## Data on density, minimum direct gap and formation energy for crystals that contain indium

Using the unnamed code at the PBEsol level, we calculated the density, minimum direct gap and formation energy of 14 crystals that contain indium. The table summarizes the results.

| crystal | structure | density (g/cm³) | minimum direct gap (eV) | formation energy (eV/atom) |
|---|---|---|---|---|
| Li2GaInO4 | C2/m | 5.5 | 3.05 | -1.887 |
| In2Si2O7 | C2/m | 5.0 | 2.87 | -2.316 |
| BaInIO2 | Cmcm | 5.4 | 2.51 | -1.903 |
| ScInN2 | Pmmn | 6.6 | 1.93 | -0.912 |
| Al5In3P8 | Cm | 3.4 | 1.50 | -0.428 |
| Y3ScGa4In4N12 | P3m1 | 7.1 | 1.37 | -0.555 |
| In2Se3 | P6_1 | 5.4 | 1.00 | -0.493 |
| Ba2In2O5 | Ima2 | 6.4 | 0.99 | -2.133 |
| Ga3InN4 | C2/m | 7.6 | 0.98 | -0.028 |
| In2Ge3O6 | I4/mmm | 5.8 | 0.87 | -0.921 |
| La2Sc2Ga2InN7 | Imm2 | 6.6 | 0.52 | -0.840 |
| In3P2N | Cmc2_1 | 5.4 | 0.27 | -0.090 |
| InB2N3 | C2/m | 4.2 | 0.15 | -0.401 |
| AlGa2InSb4 | Pmm2 | 5.3 | 0.15 | -0.096 |

A higher formation energy mostly goes with a smaller minimum direct gap. Al5In3P8 departs from this trend: its formation energy of -0.428 eV/atom exceeds the -0.921 eV/atom of In2Ge3O6, yet its minimum direct gap of 1.50 eV is larger than the 0.87 eV of In2Ge3O6. Crystals that contain oxygen, 5 in number, average 2.06 eV in minimum direct gap, while the rest average 0.87 eV.